# Crystals that contain zirconium: effective hole mass and minimum direct gap

For 7 crystals that contain zirconium we calculated the effective hole mass and minimum direct gap with LDA in VASP, and the results are gathered in the table below. Structure relaxation was done separately with PBE+D3(BJ) before the calculations shown here. The mean atomic mass is included for reference and is fixed by the formula, not by any calculation.

| crystal | structure | hole mass (mₑ) | mean atomic mass (u) | minimum direct gap (eV) |
|---|---|---|---|---|
| ZrSn3S8 | P2/m | 0.4 | 58.65 | 0.76 |
| Zr2PtSnS8 | C2/m | 0.5 | 62.73 | 0.79 |
| ZrHfSn2S8 | Pm | 0.6 | 63.63 | 1.04 |
| ZrGePb2O6 | Pmm2 | 0.5 | 67.42 | 2.08 |
| ZrPtS4 | P2/m | 0.5 | 69.09 | 0.68 |
| ZrHf2S6 | P-3m1 | 0.6 | 71.17 | 1.33 |
| ZrHf2Se3S3 | Cm | 0.3 | 86.81 | 0.64 |

The largest minimum direct gap in the table belongs to ZrGePb2O6 (2.08 eV), and the smallest to ZrHf2Se3S3 (0.64 eV). Sorting the table by effective hole mass shows the minimum direct gap mostly rising with it, so crystals with a larger effective hole mass usually have a larger minimum direct gap. The tendency does not hold for ZrHfSn2S8 and ZrGePb2O6. Although the effective hole mass of ZrHfSn2S8 is larger (0.6 mₑ against 0.5 mₑ), its minimum direct gap is smaller than that of ZrGePb2O6 (1.04 eV against 2.08 eV).